The following table gives band gaps for 8 crystals that contain magnesium. The values were obtained with PBE+D3(BJ), as implemented in CP2K 2026.2. Structural relaxation was done separately, with LDA, before these calculations. Mean atomic masses are obtained from the chemical formula, not from the calculations.

| crystal | band gap (eV) | mean atomic mass (u) |
|---|---|---|
| MgCdPbO4 (Imma) | 0.00 | 58.27 |
| Mg3CdPb2O8 (R-3m) | 0.00 | 51.98 |
| MgZn3O4 (P3m1) | 1.25 | 35.56 |
| MgCd3Pb2O8 (R-3m) | 0.00 | 64.57 |
| Mg2PbO4 (spinel) | 1.03 | 45.69 |
| MgZn3Cd2O6 (P3m1) | 0.27 | 45.10 |
| MgZn2O3 (C2/m) | 1.57 | 33.84 |
| MgZn3O4 (Cm) | 1.37 | 35.56 |

Crystals with a larger band gap mostly have a lower mean atomic mass. Mg2PbO4 does not follow this tendency: its band gap is larger than that of MgZn3Cd2O6 (1.03 eV compared with 0.27 eV), yet its mean atomic mass is higher (45.69 u compared with 45.10 u). The 4 crystals that contain cadmium have a mean band gap of 0.07 eV. For the others, the mean is 1.31 eV.

Band gaps calculated with PBE+D3(BJ) are usually smaller than measured ones.